## Fermi velocity and density of states near the Fermi level for a set of crystals with the hcp structure

The Fermi velocity and density of states near the Fermi level of 12 crystals with the hcp structure were calculated with LDA in Elk, and the results are collected in the following table. All values refer to crystal structures that had been relaxed with PBE in an earlier step.

```
crystal  mean Fermi velocity (×10⁵ m/s)  DOS within 0.2 eV of the Fermi level (states/eV per atom)
Ag                                13.14                                                        0.3
Re                                 5.45                                                        0.9
K                                  7.73                                                        0.8
Hf                                 3.43                                                        0.8
Mo                                 5.09                                                        1.3
La                                 3.20                                                        2.1
Sc                                 2.26                                                        2.0
Ti                                 2.43                                                        1.1
Cr                                 3.15                                                        1.6
Rb                                 6.99                                                        0.9
Zr                                 2.83                                                        1.1
Al                                15.30                                                        0.4
```

Among these crystals, Al has the highest Fermi velocity (15.30 ×10⁵ m/s) and Sc the lowest Fermi velocity (2.26 ×10⁵ m/s). A higher Fermi velocity is, for most entries, accompanied by a lower density of states near the Fermi level. The trend does not hold for La and Ti. Although the Fermi velocity of La, 3.20 ×10⁵ m/s, is higher than that of Ti, 2.43 ×10⁵ m/s, the density of states near the Fermi level of La (2.1 states/eV per atom) is higher than that of Ti (1.1 states/eV per atom).